Effective hole mass and band gap of selected crystals that contain oxygen

We report the effective hole mass and band gap of 9 crystals that contain oxygen. All values were obtained from PBE calculations performed with VASP. The crystal structures entering these calculations had been optimized with PBEsol.

| crystal | structure | hole mass (mₑ) | band gap (eV) |
|---|---|---|---|
| TiSnPb2O6 | P4/mmm | 0.49 | 1.832 |
| GaInO3 | Cm | 1.92 | 1.254 |
| SiGe3O8 | C2 | 2.83 | 3.802 |
| Rh2O3 | R-3c | 2.26 | 0.612 |
| SrHfTiPbO6 | Pmmm | 0.50 | 2.292 |
| TiSiN2O | Cm | 1.60 | 2.104 |
| Sr5Ta2Nb2O15 | P-3m1 | 1.44 | 3.182 |
| Ti2MnSnO6 | R3 | 1.69 | 1.168 |
| ZrGeO4 | R-3m | 0.98 | 1.774 |

The present results reveal no clear association between band gap and effective hole mass. Among the crystals considered, SiGe3O8 has the largest band gap (3.802 eV), while Rh2O3 has the smallest (0.612 eV).